A survey of crystals of space group P-43m that contain sulfur: computed band gap, lattice parameter a and density

The table below collects the band gap, lattice parameter a and density of 9 crystals of space group P-43m that contain sulfur, all of which were calculated at the PBEsol level with Quantum ESPRESSO.

```
crystal  band gap (eV)   a (Å)  density (g/cm³)
Be4TeS3            1.6  5.0373             3.38
Be4Se3S            2.4  5.0558             3.92
Zn4Se3S            1.4  5.5545             5.14
Li3NbS4            2.8  6.0138             1.85
Tl4MoS4            0.0  6.2214             7.18
Rb4CrS4            0.5  6.5225             3.12
Rb4WS4             0.0  6.5982             3.78
Rb4MoS4            0.2  6.5983             3.27
Cs4MoS4            0.2  6.8564             3.89
```

Be4TeS3 has the smallest lattice parameter a in the table, 5.0373 Å, whereas that of Cs4MoS4, 6.8564 Å, is the largest. Taken together, the entries show the lattice parameter a falling as the band gap grows in most cases, so that a larger band gap mostly goes with a smaller lattice parameter a.

A counterexample is provided by Li3NbS4, whose band gap is larger than that of Be4TeS3 (2.8 eV against 1.6 eV) while its lattice parameter a is larger (6.0138 Å against 5.0373 Å). A similar exception appears for Rb4MoS4 and Tl4MoS4. Here Rb4MoS4 shows the larger band gap (0.2 eV versus 0.0 eV), and yet the lattice parameter a of Rb4MoS4, 6.5983 Å, is larger than the 6.2214 Å obtained for Tl4MoS4. The 3 crystals that contain rubidium have a mean lattice parameter a of 6.5730 Å, compared with 5.7899 Å for the remainder.